**Crystals that contain gold: calculated volume per atom, band gap, formation energy and density**

The table lists 8 crystals that contain gold with their volume per atom, band gap, formation energy and density, calculated with r2SCAN+D3(BJ)-ATM in the unnamed plane-wave code.

\begin{tabular}{lrrrrr}
\hline
crystal & structure & volume per atom (Å³) & band gap (eV) & formation energy (eV/atom) & density (g/cm³) \\
\hline
YAuO2 & R-3m & 16.4 & 3.002 & -2.465 & 8.06 \\
LiAuO & I4/mmm & 13.2 & 1.313 & -1.088 & 9.24 \\
AlGaAu2O4 & R-3m & 11.5 & 0.553 & -1.720 & 10.01 \\
GaInAu2O4 & C2/m & 13.2 & 0.194 & -1.241 & 10.07 \\
V8Au & I4/mmm & 13.5 & 0.000 & -0.062 & 8.25 \\
LaAuGe & P6\_3mc & 23.6 & 0.000 & -0.984 & 9.58 \\
LaGaAu & P6\_3/mmc & 23.5 & 0.000 & -0.848 & 9.57 \\
InAuTe2 & I-42d & 32.9 & 0.000 & -0.271 & 7.15 \\
\hline
\end{tabular}

Of the crystals listed, 4 contain oxygen. Their mean band gap is 1.265 eV, compared with 0.000 eV for the others. A higher formation energy tends to go with a smaller band gap in this table. The tendency does not hold for LiAuO and AlGaAu2O4. Although LiAuO has the higher formation energy, -1.088 eV/atom compared with -1.720 eV/atom, its band gap of 1.313 eV is larger than the 0.553 eV of AlGaAu2O4.